Calculated mean nearest-neighbour distance and band gap for films with (11-20) faces

For 15 films with (11-20) faces, mean nearest-neighbour distance and band gap were calculated with r2SCAN, using the unnamed code. The results are collected below.

```
crystal,crystal structure,film,mean nearest-neighbour distance (Å),band gap (eV)
WMo2C3(11-20),P-6m2,7.2 Å,2.113,0.0
Ag(11-20),P6_3/mmc,4.3 Å,2.812,0.0
In2SbP(11-20),–,"8 Å, P at the surface",2.710,0.0
Sc4GaPt3(11-20),R-3m,9.3 Å,2.726,0.0
NiTe(11-20),NiAs type,9.9 Å,2.540,0.0
TiTaC(11-20),P3m1,9.2 Å,2.090,0.0
ZnCu(11-20),R-3m,3.9 Å,2.502,0.0
AlCu(11-20),R-3m,8.2 Å,2.541,0.0
Si3C(11-20),R3m,13.2 Å,1.999,0.0
TiMoC2(11-20),P-6m2,5.4 Å,2.015,0.0
Y2GaInN4(11-20),R-3m,8.4 Å,2.127,1.1
Li2NbBiO6(11-20),R-3,5.2 Å,1.938,1.7
SrMg2As2(11-20),P-3m1,13.2 Å,2.737,1.8
Be3CdSeS3(11-20),R3m,5.4 Å,2.138,2.3
ZnSe(11-20),wurtzite,8.1 Å,2.394,2.7
```

Compared crystal by crystal, mean nearest-neighbour distance and band gap follow no recognizable pattern. WMo2C3(11-20) and Be3CdSeS3(11-20) nearly match in mean nearest-neighbour distance (2.113 Å and 2.138 Å), whereas their band gaps stand clearly apart at 0.0 eV and 2.3 eV.